# Minimum direct gaps for a set of crystals of three elements

Using VASP at the HSEsol level, we obtained the minimum direct gaps of 11 crystals of three elements, as listed below. The crystal structures used here had previously been relaxed with PBEsol. The column of mean atomic masses follows from the composition alone and required no calculation.

| crystal | minimum direct gap (eV) | mean atomic mass (u) |
|---|---|---|
| Li3VO4 (Pmn2_1) | 5.74 | 17 |
| TiSi3O8 (Cmmm) | 3.50 | 22 |
| TiSi2O6 (C222) | 6.01 | 22 |
| ScAlN2 (Pm) | 1.80 | 25 |
| LaScO3 (P-3m1) | 4.57 | 46 |
| HfTiO4 (P2_12_12) | 4.33 | 48 |
| Ga3InP4 (P-43m) | 2.02 | 56 |
| KGaSe2 (I-42d) | 2.65 | 67 |
| Ca3In2As4 (Pnnm) | 0.80 | 72 |
| Cd2SeS (P-4m2) | 1.66 | 84 |
| Al2BiAs (R3m) | 0.26 | 84 |

The minimum direct gap ranges from 0.26 eV for Al2BiAs to 6.01 eV for TiSi2O6. A larger minimum direct gap mostly goes together with a lower mean atomic mass. Exceptions do occur. LaScO3 has a larger minimum direct gap than TiSi3O8 (4.57 eV against 3.50 eV), yet its mean atomic mass is higher (46 u against 22 u).